## Computed gap between filled and empty levels and maximum atomic spin moment for a set of point defects in crystals that contain calcium

A table of 8 point defects in crystals that contain calcium is given below, with the gap between filled and empty levels and maximum atomic spin moment of each. These quantities were computed with LDA, and GPAW 26.7.0 was used for the calculations.

```json
[
  {"crystal": "CsCaH3", "crystal structure": "R-3m", "defect": "Na-doped, −1% biaxial strain in the (111) plane, cell of 35 atoms", "gap between filled and empty levels (eV)": 0.00, "max. spin moment of an atom (μB)": 0.03},
  {"crystal": "CaF2", "crystal structure": "fluorite", "defect": "F vacancy, cell of 23 atoms", "gap between filled and empty levels (eV)": 0.38, "max. spin moment of an atom (μB)": 0.03},
  {"crystal": "CaHf2O5", "crystal structure": "Cmcm", "defect": "H-doped, cell of 32 atoms", "gap between filled and empty levels (eV)": 0.15, "max. spin moment of an atom (μB)": 0.12},
  {"crystal": "Sr2CaF6", "crystal structure": "P-3m1", "defect": "Sr vacancy, cell of 35 atoms", "gap between filled and empty levels (eV)": 0.00, "max. spin moment of an atom (μB)": 0.16},
  {"crystal": "CaLi6Cl8", "crystal structure": "Fm-3m", "defect": "Pb-doped, cell of 30 atoms", "gap between filled and empty levels (eV)": 0.28, "max. spin moment of an atom (μB)": 0.19},
  {"crystal": "BaCaCl2F2", "crystal structure": "P4mm", "defect": "Se-doped, cell of 24 atoms", "gap between filled and empty levels (eV)": 0.34, "max. spin moment of an atom (μB)": 0.30},
  {"crystal": "CaZrO3", "crystal structure": "P3m1", "defect": "Zr vacancy, +2% biaxial strain in the (0001) plane, cell of 29 atoms", "gap between filled and empty levels (eV)": 0.47, "max. spin moment of an atom (μB)": 0.49},
  {"crystal": "Ba2CaMoO6", "crystal structure": "I4/m", "defect": "16.7% F", "gap between filled and empty levels (eV)": 0.00, "max. spin moment of an atom (μB)": 0.68}
]
```

From these values, no clear connection between gap between filled and empty levels and maximum atomic spin moment can be drawn.